### Calculated maximum zone-centre phonon frequency without LO shift, elastic constant C44 and elastic constant C11 of crystals that contain caesium

The table below lists 12 crystals that contain caesium with their maximum zone-centre phonon frequency without LO shift, elastic constant C44 and elastic constant C11. All values were calculated with PBEsol in GPAW.

```
crystal,structure,"max. phonon at Γ, no LO shift (cm⁻¹)",C44 (GPa),C11 (GPa)
Cs2GaAgF6,Fm-3m,521,16,69.7
CsSnCl3,cubic perovskite,81,6,60.1
CsRbTiF6,P3m1,589,9,47.0
Cs2InAgBr6,Fm-3m,171,10,46.3
CsLiSe,P4/nmm,349,11,41.5
CsKZnSe2,P-4m2,165,8,30.7
CsRbNiF6,F-43m,637,10,29.2
Cs5Sr2Sb3,I4/mmm,121,8,28.1
CsKPdF6,F-43m,577,8,26.3
CsKSe,half-Heusler,101,4,26.0
Cs2PtCl6,Fm-3m,332,8,19.4
Cs2TeCl6,Fm-3m,280,7,18.2
```

If you compare pairs of crystals, the one with the higher elastic constant C44 mostly also has the higher maximum zone-centre phonon frequency without LO shift. An example that breaks the pattern: Cs2InAgBr6 (elastic constant C44 10 GPa, maximum zone-centre phonon frequency without LO shift 171 cm⁻¹) and CsKPdF6 (elastic constant C44 8 GPa, maximum zone-centre phonon frequency without LO shift 577 cm⁻¹). Although the elastic constant C44 of Cs2InAgBr6 is higher, its maximum zone-centre phonon frequency without LO shift is lower. Among these crystals, CsRbNiF6 has the highest maximum zone-centre phonon frequency without LO shift (637 cm⁻¹) and CsSnCl3 the lowest (81 cm⁻¹). Averaged over the 4 crystals that contain fluorine, the maximum zone-centre phonon frequency without LO shift is 581 cm⁻¹, compared with 200 cm⁻¹ for the rest.

Keep in mind that not every crystal listed here has necessarily been made. Some are known only from calculations, and these calculations cannot show whether they can be made.